**Calculated volume per atom and density of elemental crystals**

Calculations with PBE in the unnamed code gave the volume per atom and density shown here for 10 elemental crystals.

```
crystal  structure  volume per atom (Å³)  density (g/cm³)
Ga             hcp                 19.03             6.08
Sc             bcc                 24.85             3.00
P         I4_1/amd                 15.22             3.38
Sr            C2/c                 54.70             2.66
Si            Ccce                 18.18             2.57
Ca          P4/mmm                 42.66             1.56
As           P-3m1                 33.91             3.67
Ni          I4/mmm                 11.01             8.85
Mo          P4/mmm                 18.46             8.63
Cu            C2/c                 12.14             8.69
```

Crystals with a larger volume per atom tend to have a lower density. An exception is As: its volume per atom is larger than that of Si (33.91 Å³ against 18.18 Å³), but its density is higher (3.67 g/cm³ against 2.57 g/cm³). The higher density of As, despite its larger volume per atom, follows from its heavier atoms. The mean atomic mass is 74.92 u, compared with 28.09 u for Si. Across the table, the volume per atom ranges from 11.01 Å³ for Ni to 54.70 Å³ for Sr.